Mean nearest-neighbour distance, work function and surface energy computed for films that contain platinum

Here are 11 films that contain platinum with their mean nearest-neighbour distance, work function and surface energy. The values were calculated with PBEsol, using the unnamed plane-wave code.

| crystal | crystal structure | film | mean nearest-neighbour distance (Å) | work function (eV) | surface energy (J/m²) |
|---|---|---|---|---|---|
| Pd2Pt7(0001) | P-31m | 13.5 Å | 2.75 | 5.824 | 1.768 |
| Pt3Rh(111) | Cu3Au type | 4.5 Å | 2.69 | 5.670 | 2.012 |
| BaPtSi3(100) | I4mm | 8.8 Å | 2.59 | 3.712 | 0.987 |
| PtAs(10-10) | NiAs type | 13.4 Å | 2.57 | 4.840 | 0.712 |
| Ni2PtRu3(100) | Pmma | 5.6 Å | 2.51 | 5.029 | 2.795 |
| Al6NiCuPt2(11-20) | P3m1 | 4.1 Å | 2.48 | 4.691 | 1.596 |
| Fe3Ni2Pt(100) | Pmma | 5.5 Å | 2.46 | 4.942 | 2.660 |
| PtSi(110) | Pnma | 4.5 Å | 2.34 | 5.082 | 1.664 |
| Pt4B(0001) | R-3m | 5.3 Å | 2.29 | 5.544 | 1.440 |
| Pt3O4(111) | Pm-3n | 8.1 Å | 1.94 | 5.477 | 1.661 |
| ThPt2B2C(100) | I4/mmm | 5.7 Å | 1.91 | 4.379 | 2.263 |

The surface energy is highest for Ni2PtRu3(100) (2.795 J/m²) and lowest for PtAs(10-10) (0.712 J/m²). There is no clear pattern linking the surface energy to the work function in these data. The 3 crystals that contain nickel have a mean surface energy of 2.350 J/m², the others one of 1.563 J/m².